The table lists the density, mean nearest-neighbour distance and maximum atomic spin moment of 11 crystals of space group Amm2. All values were calculated with PBE in the unnamed code.

| crystal | density (g/cm³) | mean nearest-neighbour distance (Å) | max. spin moment of an atom (μB) |
|---|---|---|---|
| Co9Cu | 9.01 | 2.48 | 1.7 |
| VWO5 | 5.86 | 1.88 | 0.7 |
| Fe2CoNi | 8.34 | 2.48 | 2.7 |
| SrNd4PbO8 | 7.07 | 2.36 | 2.9 |
| ZrTiCr2Fe2 | 7.13 | 2.52 | 1.3 |
| Zr2VCoH6 | 5.91 | 1.79 | 0.6 |
| Fe4CoNi | 8.13 | 2.46 | 2.7 |
| ZrMn2WO8 | 5.12 | 1.84 | 3.0 |
| MnCdCu4Sn2S8 | 4.47 | 2.36 | 4.0 |
| Be3CoO4 | 3.65 | 1.67 | 2.3 |
| ZrTiFe2H2 | 6.66 | 1.88 | 0.3 |

The mean nearest-neighbour distance is largest for ZrTiCr2Fe2, at 2.52 Å, and smallest for Be3CoO4, at 1.67 Å. The density largely follows the mean nearest-neighbour distance. Crystals with a larger mean nearest-neighbour distance mostly show a higher density. An exception is MnCdCu4Sn2S8. Its mean nearest-neighbour distance of 2.36 Å is larger than the 1.79 Å of Zr2VCoH6. Its density of 4.47 g/cm³ is lower than the 5.91 g/cm³ of Zr2VCoH6.

Whether every crystal here can be made is not settled by these calculations. Some are hypothetical.